For 10 point defects in crystals that contain scandium, I calculated the outward shift of the neighbours and gap between filled and empty levels with r2SCAN in VASP, and the results are in the table below.

| crystal | crystal structure | defect | mean outward shift of neighbours (Å) | gap between filled and empty levels (eV) |
|---|---|---|---|---|
| Sc3InN4 | I4/mmm | In vacancy, cell of 31 atoms | 0.077 | 0.000 |
| Sc3AlGaN5 | I4mm | Ga vacancy, cell of 49 atoms | 0.227 | 0.000 |
| YScInN3 | P3m1 | In vacancy, cell of 23 atoms | 0.125 | 0.000 |
| Sc5GaN6 | C2/m | Sc vacancy (site 3 of 3), cell of 35 atoms | 0.138 | 0.000 |
| Sc4AlN5 | C2/m | N vacancy (next to 2 Al and 4 Sc), cell of 29 atoms | 0.080 | 0.000 |
| YSc3AlN5 | Cm | Y-on-Sc antisite (site 1 of 3), cell of 30 atoms | 0.069 | 0.637 |
| ScAl3N4 | Pm-3m | Sc-on-Al antisite, cell of 32 atoms | 0.087 | 1.888 |
| Sc2AlInN4 | P2/m | Al-on-Sc antisite (site 2 of 2), cell of 32 atoms | -0.088 | 1.938 |
| ScInN2 | Pmc2_1 | In-on-Sc antisite, cell of 32 atoms | 0.055 | 1.977 |
| ScAl2GaO6 | R3 | Sc-on-Ga antisite, cell of 40 atoms | 0.065 | 5.414 |

There is a tendency for a larger gap between filled and empty levels to come with a smaller outward shift of the neighbours. The Sc-on-Al antisite in ScAl3N4 and the In vacancy in Sc3InN4 go the other way. The gap between filled and empty levels is 1.888 eV for the Sc-on-Al antisite in ScAl3N4 and 0.000 eV for the In vacancy in Sc3InN4, so larger for the Sc-on-Al antisite in ScAl3N4, but the outward shift of the neighbours of the Sc-on-Al antisite in ScAl3N4 is larger, 0.087 Å against 0.077 Å. The same goes for the Sc-on-Ga antisite in ScAl2GaO6 compared with the Al-on-Sc antisite in Sc2AlInN4. Its gap between filled and empty levels is larger, 5.414 eV versus 1.938 eV, but its outward shift of the neighbours, at 0.065 Å, is larger than the -0.088 Å of the Al-on-Sc antisite in Sc2AlInN4.